The following table gives the calculated ionisation energy, minimum direct gap and electron affinity of 8 films that contain nitrogen. The calculations were carried out with RPBE in VASP 6.6.1. The structures used here had previously been relaxed with PBE.

```
crystal,crystal structure,film,ionisation energy (eV),minimum direct gap (eV),electron affinity (eV)
BeSiN2(110),I-42d,8.6 Å,6.1,2.900,3.4
Si3N4(0001),P6_3/m,7.3 Å,5.6,1.889,3.8
AlGa2N3(11-20),P3m1,8.0 Å,5.4,1.696,3.8
InN(110),zinc blende,7.1 Å,5.1,0.689,4.5
ScInN2(11-20),–,"7 Å, Sc at the surface",4.4,1.470,3.1
YScIn2N4(11-20),–,"7 Å, Y at the surface",4.0,1.205,2.8
Sc4AlInN6(010),Cmmm,20.2 Å,3.6,0.463,3.2
ScN(110),rock salt,6.4 Å,3.3,1.185,2.3
```

The ionisation energy and the electron affinity are broadly related in the same sense, a higher ionisation energy usually going with a larger electron affinity. An exception is provided by BeSiN2(110) and InN(110). The ionisation energy is higher for BeSiN2(110), at 6.1 eV compared with 5.1 eV, yet the electron affinity of BeSiN2(110) is smaller, at 3.4 eV compared with 4.5 eV. Of the crystals listed, 4 contain scandium. Their mean electron affinity is 2.9 eV, against 3.9 eV for the others.